The volume per atom, density of states near the Fermi level and band gap in this table were calculated for 12 crystals that contain gallium with optB88-vdW. The calculations were run in SIESTA 5.4.2. Unlike the other columns, the mean atomic mass comes from the formula alone and not from the calculations.

```
crystal     structure  mean atomic mass (u)  volume per atom (Å³)  DOS within 0.2 eV of the Fermi level (states/eV per atom)  band gap (eV)
Ga2BiCl         P-6m2                  96.0                30.401                                                       0.27            0.0
GaInBi2          P3m1                 150.6                37.047                                                       0.09            0.0
Li2GaAu         F-43m                  70.1                15.249                                                       0.30            0.0
HfGaCo          P-62m                 102.4                15.229                                                       0.70            0.0
Ga2BiI          P-6m2                 118.8                35.035                                                       0.30            0.0
Sc2GaP3         P-6m2                  42.1                18.976                                                       0.24            0.0
TiGa3          I4/mmm                  64.3                16.176                                                       0.38            0.0
TaGaNi3Cu3       Pmmm                  77.2                12.627                                                       0.95            0.0
Ga3Ge2           R-3m                  70.9                20.542                                                       0.45            0.0
TiGa           P4/mmm                  58.8                15.774                                                       0.71            0.0
NbGa3          I4/mmm                  75.5                16.375                                                       0.17            0.0
Ga2BiBr         P-6m2                 107.1                32.143                                                       0.26            0.0
```

Among these crystals, GaInBi2 has the largest volume per atom, at 37.047 Å³, and TaGaNi3Cu3 the smallest, at 12.627 Å³. The volume per atom and the density of states near the Fermi level tend to move in opposite directions: a larger volume per atom usually comes with a lower density of states near the Fermi level. For Ga2BiI (volume per atom 35.035 Å³, density of states near the Fermi level 0.30 states/eV per atom) and NbGa3 (volume per atom 16.375 Å³, density of states near the Fermi level 0.17 states/eV per atom), the tendency fails: the larger volume per atom belongs to Ga2BiI, yet its density of states near the Fermi level is higher. Likewise, Ga3Ge2 has a larger volume per atom than Li2GaAu (20.542 Å³ and 15.249 Å³), and yet the density of states near the Fermi level of Ga3Ge2, 0.45 states/eV per atom, is higher than that of Li2GaAu, 0.30 states/eV per atom. Moving one element down its group gives the series Ga2BiCl 30.401 Å³, Ga2BiBr 32.143 Å³, Ga2BiI 35.035 Å³, and along it the volume per atom grows with each step.